Below are the change in volume per atom and distance to the site's neighbours of 13 point defects in crystals that contain cadmium. They were calculated, not measured. The method was r2SCAN, and the program was GPAW.

```
crystal     crystal structure                      defect  change in volume (%)  mean distance to neighbours (Å)
CdPbTeS                   R3m  Bi-doped, cell of 28 atoms                   0.3                           3.0528
Cd5HgTe3S3               P3m1                    16.7% Bi                   0.3                           2.9237
CdAg                CsCl type                      25% Li                  −1.3                           2.8838
CdSn2As2                 R-3m                      25% Mg                  −0.5                           2.8657
HgCdSe2                Pmn2_1                    6.25% Bi                   1.5                           2.8099
Cd2HgS3                 I-4m2  Cl-doped, cell of 30 atoms                   2.0                           2.7868
Cd3Te2Se                 P31m                      25% As                  −4.0                           2.5925
Cd3Hg2Te5                 R3m  As-doped, cell of 30 atoms                  −1.7                           2.5896
CdTe              zinc blende                      25% Si                  −6.5                           2.5883
CdSe                 wurtzite                      25% Nb                  −1.7                           2.5827
ZnCdSe2                  P3m1  Al-doped, cell of 32 atoms                   1.6                           2.4718
In2CdS4                  Ama2  Ge-doped, cell of 28 atoms                  −0.3                           2.3951
CaCd2C3N6                C2/m                     16.7% O                   8.6                           1.2113
```

No clear tendency links the distance to the site's neighbours to the change in volume per atom here.